## Calculated Debye temperature, volume per atom and Young's modulus of crystals that contain zinc

We calculate the Debye temperature, volume per atom and Young's modulus of 15 crystals that contain zinc with PET-OMat-S, using UPET, and collect the results in the table below.

```
crystal	elastic Debye temperature (K)	volume per atom (Å³)	Young's modulus (GPa)
La2ZnPd (P4/mmm)	142.7	25.9	32
Ac2ZnSn (Heusler)	148.1	32.3	43
HgZnTe2 (P-4m2)	167.4	33.1	44
ZnIn2Te3Se (Cm)	169.6	33.7	37
Zn3Cd4HgTe8 (C2)	173.1	33.7	42
Zn4Pb4SeS7 (Cm)	190.9	25.0	43
MgZnCd2Se4 (Pm)	211.2	27.5	46
Zn4Hg2SeS5 (P3m1)	238.4	22.9	60
ZnAsS (Pnma)	251.4	22.7	50
MgZnSe2 (Pmc2_1)	252.8	25.3	53
ZnSiSb2 (I-42d)	271.3	28.3	77
ZnNiGe2 (P-3m1)	282.3	16.3	84
VZnCu2S4 (I-4)	301.8	18.8	64
ZnNi3Pt2 (C2/m)	320.9	12.9	184
Zn3Al3As2PS3 (Cm)	385.9	21.5	95
```

Of all entries, Zn3Al3As2PS3 shows the highest Debye temperature (385.9 K) and La2ZnPd the lowest (142.7 K). Sort the table by Young's modulus, and the Debye temperature mostly increases along with it. Ac2ZnSn does not fit this tendency: its Young's modulus is higher than that of ZnIn2Te3Se (43 GPa against 37 GPa), yet its Debye temperature is lower, 148.1 K against 169.6 K. HgZnTe2 and Zn3Cd4HgTe8 also break the trend: HgZnTe2 has the higher Young's modulus (44 GPa against 42 GPa), yet its Debye temperature is lower (167.4 K against 173.1 K). The 3 crystals that contain tellurium have a mean Debye temperature of 170.0 K. The others average 249.8 K.